# Overview of the bulk modulus, mean nearest-neighbour distance, transverse speed of sound and Young's modulus of crystals of space group R32

The table below lists the bulk modulus, mean nearest-neighbour distance, transverse speed of sound and Young's modulus of 10 crystals of space group R32, which I calculated with PBEsol in VASP.

| crystal | bulk modulus (GPa) | mean nearest-neighbour distance (Å) | transverse speed of sound (km/s) | Young's modulus (GPa) |
|---|---|---|---|---|
| Ta2NbN3 | 355.6 | 2.2119 | 4.37 | 600.12 |
| TaNb2N3 | 346.6 | 2.2121 | 4.73 | 579.83 |
| Ta2MoN3 | 366.7 | 2.1940 | 4.04 | 542.57 |
| TaMo2N3 | 370.8 | 2.1804 | 4.26 | 518.69 |
| Ta3C2N | 327.0 | 2.2407 | 3.66 | 486.22 |
| AlFeO3 | 213.0 | 1.8844 | 4.70 | 269.36 |
| Ta3Al2W3 | 226.2 | 2.5962 | 2.61 | 263.66 |
| Ti3Al2W3 | 183.4 | 2.5535 | 2.63 | 185.60 |
| Ti3W5 | 232.9 | 2.5782 | 1.88 | 137.36 |
| CdSnO3 | 152.5 | 2.1146 | 2.61 | 132.44 |

In general, the Young's modulus is higher where the bulk modulus is higher, though not in every case. This does not hold for TaMo2N3 and Ta2NbN3. Although the bulk modulus of TaMo2N3 is higher (370.8 GPa compared with 355.6 GPa), its Young's modulus of 518.69 GPa is lower than the 600.12 GPa of Ta2NbN3. I find a mean bulk modulus of 353.3 GPa for the 5 crystals that contain nitrogen, and 201.6 GPa for the rest.